### Calculated volume per atom and formation energy of crystals of space group Cm

Listed below are 18 crystals of space group Cm with their volume per atom and formation energy, all calculated with r2SCAN using the unnamed plane-wave code.

```
crystal        volume per atom (Å³)  formation energy (eV/atom)
TiWO4                          12.4                      -2.572
Ti3NbO8                        12.4                      -3.170
Hf3W3C5                        12.2                      -0.562
Al5In3Sb4As4                   28.8                      -0.188
GeC                            12.0                       0.717
Zr2WMoO10                      13.6                      -2.726
ZnBe2CdTe2Se2                  23.9                      -0.625
Fe4NiPd3B8                      8.7                      -0.077
Al5In2Sb3AsP3                  25.7                      -0.414
SiGeSn                         25.5                       0.079
Na2Mg2SbP                      28.4                      -0.529
Ta5NbN6                        11.4                      -1.353
TaAg3Pt                        16.7                       0.011
Ca3NbVO8                       13.9                      -3.088
AlGa3Sb3As                     27.4                      -0.283
Ga2AsN                         16.2                      -0.349
In5Sb2AsP2                     29.8                      -0.295
Co7PtSiGe7                     13.1                      -0.152
```

Sorting by the volume per atom gives no clear order in the formation energy. Ti3NbO8 and Hf3W3C5 have nearly the same volume per atom (12.4 Å³ and 12.2 Å³) but clearly different formation energies (-3.170 eV/atom and -0.562 eV/atom).